Calculated net spin moment per atom and mean nearest-neighbour distance for sheets that contain vanadium

Below are net spin moment per atom and mean nearest-neighbour distance of 6 sheets that contain vanadium. All values were calculated with r2SCAN+D3(BJ) in VASP.

| crystal | form | net moment per atom (μB) | mean nearest-neighbour distance (Å) |
|---|---|---|---|
| VClO | 2 layers | 0.667 | 2.10 |
| VAgP2Se6 | 2 layers | 0.200 | 2.29 |
| VSnSe2S2 | 2 layers | 0.178 | 2.47 |
| VF4 | 2 layers | 0.200 | 1.81 |
| VSnSe4 | 2 layers | 0.180 | 2.55 |
| VTe2 | single layer | 0.453 | 2.72 |

Here mean nearest-neighbour distance says little about net spin moment per atom. Crystals that contain selenium (3 of them) average 0.186 μB in net spin moment per atom. The others average 0.440 μB.